We calculated the density, transverse speed of sound, shear modulus and mean nearest-neighbour distance of 20 crystals that contain sulfur. The method was PBEsol, and the program was VASP 6.6.1. The results are in the table.

| crystal | density (g/cm³) | transverse speed of sound (km/s) | shear modulus (GPa) | mean nearest-neighbour distance (Å) |
|---|---|---|---|---|
| Pb5Se4S (I4/mmm) | 8.2 | 1.93 | 31 | 3.006 |
| La4Se3S (Pm-3m) | 6.4 | 2.42 | 38 | 2.984 |
| SnPb2SeS2 (P-3m1) | 7.2 | 2.11 | 32 | 2.936 |
| Sn2SeS (R-3m) | 5.8 | 2.37 | 33 | 2.901 |
| Ca3PbS4 (Pm-3m) | 4.0 | 3.03 | 37 | 2.859 |
| BaMgS2 (R-3m) | 3.9 | 2.61 | 26 | 2.808 |
| Cd5Te2SeS2 (R3m) | 5.5 | 1.64 | 15 | 2.624 |
| Cd5Se4S (R3m) | 5.5 | 1.69 | 16 | 2.602 |
| CdHg3S4 (Cm) | 6.9 | 1.53 | 16 | 2.539 |
| CdHg2S3 (I-4m2) | 6.7 | 1.56 | 16 | 2.538 |
| ZnCd5Se3S3 (P3m1) | 5.2 | 1.85 | 18 | 2.516 |
| Nb2SiS (P6_3/mmc) | 6.5 | 3.33 | 71 | 2.515 |
| Mg3CdS4 (P-43m) | 2.8 | 2.53 | 18 | 2.455 |
| MgZnCd2S4 (Pm) | 4.0 | 2.22 | 20 | 2.407 |
| ScInAg2S4 (P2/m) | 4.6 | 1.52 | 11 | 2.384 |
| Cu2S (antifluorite) | 6.4 | 1.95 | 25 | 2.372 |
| In2Cu2SeS3 (C2) | 5.1 | 2.22 | 25 | 2.347 |
| Be4CdSe3S2 (I-4m2) | 4.2 | 3.13 | 41 | 2.213 |
| Cu2SiSeS2 (Imm2) | 4.5 | 2.78 | 35 | 2.204 |
| SiS2 (Cc) | 2.2 | 2.75 | 17 | 2.136 |

Of all the crystals, Nb2SiS reached the highest transverse speed of sound: 3.33 km/s. ScInAg2S4 had the lowest transverse speed of sound: 1.52 km/s. Transverse speed of sound and shear modulus tended to rise together. A higher transverse speed of sound usually came with a higher shear modulus. SiS2 went against this. Its transverse speed of sound was higher than that of Pb5Se4S (2.75 km/s against 1.93 km/s). Yet its shear modulus was lower: 17 GPa against 31 GPa. The mean transverse speed of sound was 2.95 km/s for the 3 crystals that contain silicon. It was 2.14 km/s for all other crystals.